This table reports calculated band gaps for 11 crystals of space group R32. The calculations were made with LDA in Quantum ESPRESSO. Before these calculations, I relaxed the crystal structures with PBEsol. The mean atomic mass is fixed by the formula of each crystal and is therefore not a calculated result.

| crystal | band gap (eV) | mean atomic mass (u) |
|---|---|---|
| Ta3Nb3Si2 | 0.00 | 109.72 |
| Zr2CdHgS6 | 0.71 | 68.78 |
| Fe4Se3S3 | 0.00 | 55.65 |
| Sc2ZrPbO6 | 2.34 | 48.43 |
| GaInO3 | 1.61 | 46.51 |
| SrZr3O6 | 0.00 | 45.73 |
| SrSc2HfO6 | 2.86 | 45.20 |
| BaSc2ZrO6 | 3.00 | 41.45 |
| LaSc3B4O12 | 4.34 | 25.45 |
| ScAlO3 | 4.31 | 23.99 |
| YSc3B4O12 | 4.51 | 22.95 |

Although the mean atomic mass is almost equal for SrZr3O6 (45.73 u) and SrSc2HfO6 (45.20 u), the band gap is 0.00 eV for SrZr3O6 and 2.86 eV for SrSc2HfO6. A higher mean atomic mass usually goes with a smaller band gap in this table. The tendency does not hold for Zr2CdHgS6 and SrZr3O6. The mean atomic mass is 68.78 u for Zr2CdHgS6 and 45.73 u for SrZr3O6, so it is higher for Zr2CdHgS6, whereas the band gap of Zr2CdHgS6 (0.71 eV) is larger than that of SrZr3O6 (0.00 eV). Taking the 6 crystals that contain scandium as a group, I obtain a mean band gap of 3.56 eV, against 0.46 eV for all other entries.

Band gaps calculated with LDA are usually smaller than measured ones.